# Computed substitution energy, maximum gap near the Fermi level and distance to the site's neighbours for calcium-doped crystals

Listed here are 8 calcium-doped crystals together with their substitution energy, maximum gap near the Fermi level and distance to the site's neighbours, which were computed with PBEsol using the unnamed code.

| crystal | crystal structure | defect | substitution energy (eV) | max. gap near the Fermi level (eV) | mean distance to neighbours (Å) |
|---|---|---|---|---|---|
| ZrO2 | P4_2/nmc | Ca-doped, cell of 48 atoms | 6.468 | 4.0 | 2.2769 |
| Ga2O3 | C2/m | Ca-doped, cell of 30 atoms | 0.891 | 2.2 | 2.1276 |
| Sr3V2O8 | R-3m | Ca-doped, cell of 52 atoms | 0.368 | 3.6 | 2.4656 |
| BaO | NiAs type | Ca-doped, cell of 36 atoms | -0.118 | 2.5 | 2.5210 |
| SrLu2O4 | Cmcm | Ca-doped, cell of 28 atoms | -0.151 | 2.8 | 2.4827 |
| MgSe | zinc blende | Ca-doped, cell of 54 atoms | -0.810 | 2.5 | 2.7618 |
| ScTlS2 | P6_3/mmc | Ca-doped, cell of 32 atoms | -2.051 | 0.9 | 2.9309 |
| NiO | R-3m | Ca-doped, cell of 28 atoms | -4.615 | 0.6 | 2.2378 |

Of all the crystals in the table, Ca-doped ZrO2 shows the largest maximum gap near the Fermi level (4.0 eV) and Ca-doped NiO the smallest (0.6 eV). In general, a larger maximum gap near the Fermi level goes along with a higher substitution energy in this set. This is not without exceptions. Ca-doped SrLu2O4, whose maximum gap near the Fermi level of 2.8 eV is larger than that of Ca-doped Ga2O3 (2.2 eV), has a substitution energy of -0.151 eV, which is lower than the 0.891 eV of Ca-doped Ga2O3. All defects considered here are neutral, with energies given for atoms exchanged with the pure elements.